**Surface energy, work function and density of states near the Fermi level for a set of films that contain titanium**

Listed are 10 films that contain titanium together with their surface energy, work function and density of states near the Fermi level. The numbers come from calculations with PBEsol, run in GPAW 26.7.0.

<table>
<tr><th>crystal</th><th>crystal structure</th><th>film</th><th>surface energy (J/m²)</th><th>work function (eV)</th><th>DOS within 0.2 eV of the Fermi level (states/eV per atom)</th></tr>
<tr><td>TiCoSi(100)</td><td>Pnma</td><td>6.1 Å</td><td>2.9</td><td>4.70</td><td>0.9</td></tr>
<tr><td>Ba2TiNbS6(10-10)</td><td>P-3m1</td><td>17.5 Å</td><td>0.3</td><td>3.74</td><td>0.1</td></tr>
<tr><td>Ti2O(10-10)</td><td>CdI2 type</td><td>7.7 Å</td><td>3.0</td><td>3.62</td><td>1.4</td></tr>
<tr><td>Hf2TiNbC4(010)</td><td>C2/m</td><td>7.9 Å</td><td>3.7</td><td>3.76</td><td>0.3</td></tr>
<tr><td>Ti4NbN5(001)</td><td>Immm</td><td>22.6 Å</td><td>2.8</td><td>3.08</td><td>0.4</td></tr>
<tr><td>TiS(10-10)</td><td>NiAs type</td><td>5.6 Å</td><td>1.2</td><td>3.95</td><td>0.6</td></tr>
<tr><td>TiTaAl2(110)</td><td>Pmmm</td><td>9.3 Å</td><td>2.0</td><td>4.56</td><td>0.9</td></tr>
<tr><td>TiAl3(100)</td><td>I4/mmm</td><td>9.5 Å</td><td>2.0</td><td>4.40</td><td>0.7</td></tr>
<tr><td>HfTiGa2As2(100)</td><td>C2</td><td>6.7 Å</td><td>1.5</td><td>4.31</td><td>0.7</td></tr>
<tr><td>HfTi2N3(10-10)</td><td>P-3m1</td><td>7.9 Å</td><td>2.9</td><td>4.09</td><td>0.5</td></tr>
</table>

The surface energy spans a range from 0.3 J/m² for Ba2TiNbS6(10-10) up to 3.7 J/m² for Hf2TiNbC4(010), which mark the lowest and highest values in the set. The surface energy does not appear to depend in any clear way on the density of states near the Fermi level for these crystals.